For 13 selenium-doped crystals, we calculated the gap between filled and empty levels, change in volume per atom and maximum atomic spin moment with HSE06 as implemented in the unnamed plane-wave code.

```
crystal       crystal structure                      defect  gap between filled and empty levels (eV)  change in volume (%)  max. spin moment of an atom (μB)
Mg2PN3                   Cmc2_1  Se-doped, cell of 36 atoms                                     1.051                 6.894                              0.09
CuBC4N4                   P-43m  Se-doped, cell of 40 atoms                                     1.402                 6.355                              0.34
Ba2LaRuO6                   R-3  Se-doped, cell of 30 atoms                                     1.463                 5.696                              1.87
Y2C3N6                     C2/m  Se-doped, cell of 33 atoms                                     1.810                 5.295                              0.12
AlCuO2                 P6_3/mmc  Se-doped, cell of 32 atoms                                     1.099                 5.240                              0.35
Zn2PN3                   Cmc2_1  Se-doped, cell of 36 atoms                                     1.132                 4.702                              0.12
Mg2AsN3                  Cmc2_1  Se-doped, cell of 48 atoms                                     1.301                 3.948                              0.28
LiH3C3N3ClO3                R3m  Se-doped, cell of 56 atoms                                     1.698                 3.605                              0.44
ZnGa2O4                  spinel  Se-doped, cell of 28 atoms                                     2.038                 3.023                              0.37
MgO                   rock salt  Se-doped, cell of 54 atoms                                     2.232                 2.671                              0.70
GaP                 zinc blende  Se-doped, cell of 32 atoms                                     0.634                 1.742                              0.32
Al4C3                      R-3m  Se-doped, cell of 49 atoms                                     0.711                 1.683                              0.14
LiNbO3                      R3c  Se-doped, cell of 40 atoms                                     1.038                 0.166                              0.16
```

The change in volume per atom is largest for Se-doped Mg2PN3 and smallest for Se-doped LiNbO3. In this table, the gap between filled and empty levels and the change in volume per atom show no clear relation. Se-doped Mg2PN3 and Se-doped LiNbO3 have nearly the same gap between filled and empty levels, 1.051 eV and 1.038 eV, but their change in volume per atom differs clearly, 6.894 % against 0.166 %.